Calculations with LDA, carried out in SIESTA 5.4.2, yielded the minimum direct gap and volume per atom of the 12 crystals that contain indium shown in the table. The mean atomic mass is not a result of the calculations but follows from the chemical formula.

```json
[
  {"crystal": "ScAl2InN4 (P2/m)", "minimum direct gap (eV)": 1.825, "mean atomic mass (u)": 33.7, "volume per atom (Å³)": 9.907},
  {"crystal": "InBN2 (R3m)", "minimum direct gap (eV)": 1.065, "mean atomic mass (u)": 38.4, "volume per atom (Å³)": 10.239},
  {"crystal": "Sr2TaInO6 (Fm-3m)", "minimum direct gap (eV)": 4.355, "mean atomic mass (u)": 56.7, "volume per atom (Å³)": 13.259},
  {"crystal": "AlIn5N6 (Cm)", "minimum direct gap (eV)": 0.357, "mean atomic mass (u)": 57.1, "volume per atom (Å³)": 14.410},
  {"crystal": "Al2InP3 (P3m1)", "minimum direct gap (eV)": 1.969, "mean atomic mass (u)": 43.6, "volume per atom (Å³)": 21.798},
  {"crystal": "AlInP2 (P-4m2)", "minimum direct gap (eV)": 1.693, "mean atomic mass (u)": 50.9, "volume per atom (Å³)": 22.515},
  {"crystal": "Sc2GaInSe6 (R3)", "minimum direct gap (eV)": 0.385, "mean atomic mass (u)": 74.8, "volume per atom (Å³)": 23.221},
  {"crystal": "In2BSbAs2 (Imm2)", "minimum direct gap (eV)": 0.180, "mean atomic mass (u)": 85.3, "volume per atom (Å³)": 24.005},
  {"crystal": "KIn2Cl3 (Immm)", "minimum direct gap (eV)": 1.911, "mean atomic mass (u)": 62.5, "volume per atom (Å³)": 29.157},
  {"crystal": "AlGaInSb3 (Imm2)", "minimum direct gap (eV)": 0.257, "mean atomic mass (u)": 96.1, "volume per atom (Å³)": 30.231},
  {"crystal": "GaIn3Te2Se2 (Cm)", "minimum direct gap (eV)": 0.161, "mean atomic mass (u)": 103.4, "volume per atom (Å³)": 30.380},
  {"crystal": "KInTe2 (I4/mcm)", "minimum direct gap (eV)": 1.001, "mean atomic mass (u)": 102.3, "volume per atom (Å³)": 31.713}
]
```

Values of minimum direct gap extend from 0.161 eV, calculated for GaIn3Te2Se2, up to 4.355 eV, calculated for Sr2TaInO6. A general tendency is observed for the mean atomic mass to fall as the minimum direct gap rises. An exception is formed by Sr2TaInO6 and ScAl2InN4: Sr2TaInO6 has the larger minimum direct gap (4.355 eV against 1.825 eV), yet its mean atomic mass is higher (56.7 u against 33.7 u). Likewise, KIn2Cl3 is found to have a larger minimum direct gap than InBN2, 1.911 eV as opposed to 1.065 eV, while its mean atomic mass is nevertheless higher, with 62.5 u for KIn2Cl3 and 38.4 u for InBN2. The 3 crystals that contain gallium have a mean minimum direct gap of 0.268 eV, against 1.595 eV for the remaining ones.